Crystals that contain oxygen compared by band gap, formation energy and mean nearest-neighbour distance

The table below gathers 11 crystals that contain oxygen and gives their band gap, formation energy and mean nearest-neighbour distance, all calculated with rev-vdW-DF2 in VASP.

```
crystal           band gap (eV)  formation energy (eV/atom)  mean nearest-neighbour distance (Å)
MoTeO6 (P2_1/m)             0.0                      -1.344                                 1.84
WSi2GeO8 (I-42m)            1.2                      -2.001                                 1.77
ZnCuO2 (Pmma)               0.0                      -0.834                                 1.97
Mn3GeO4 (Cm)                0.0                      -1.245                                 2.02
LiInO2 (P4/mmm)             0.0                      -1.517                                 2.01
GePbO2 (Pnma)               1.8                      -1.301                                 2.00
LiGaO2 (P4mm)               0.0                      -1.675                                 1.90
HfSnO4 (P-4m2)              1.8                      -2.722                                 2.05
TaMoO4 (P-6m2)              0.0                      -2.241                                 2.06
Bi2Sb2O3 (R-3m)             0.0                      -0.752                                 2.53
Ba3PbO4 (Amm2)              1.9                      -2.434                                 2.54
```

At one end of the range stands Ba3PbO4, whose mean nearest-neighbour distance of 2.54 Å is the largest here. At the other end is WSi2GeO8, with 1.77 Å. Comparing the mean nearest-neighbour distance with the band gap reveals no obvious pattern among these crystals. Bi2Sb2O3 and Ba3PbO4 are almost identical in mean nearest-neighbour distance, at 2.53 Å and 2.54 Å, yet their band gap differs clearly: 0.0 eV against 1.9 eV.